This table holds calculated volume per atom and density for 9 elemental crystals. The method was r2SCAN+D3(BJ), and the program GPAW.

| crystal | volume per atom (Å³) | density (g/cm³) |
|---|---|---|
| Mg (hcp) | 22.3 | 1.81 |
| C (P6_3/mmc) | 5.6 | 3.56 |
| Y (hcp) | 32.8 | 4.50 |
| Ti (hcp) | 16.9 | 4.70 |
| La (hcp) | 36.7 | 6.29 |
| Sb (R-3m) | 30.5 | 6.62 |
| Ru (hcp) | 13.4 | 12.54 |
| W (fcc) | 16.1 | 18.98 |
| Os (hcp) | 13.8 | 22.91 |

A plot of the volume per atom against the density for these crystals would show no clear trend. Dividing the mean atomic mass (in u) by the volume per atom (in Å³) and multiplying by 1.6605 yields the density in g/cm³. Of all entries, Os has the highest density (22.91 g/cm³) and Mg the lowest (1.81 g/cm³).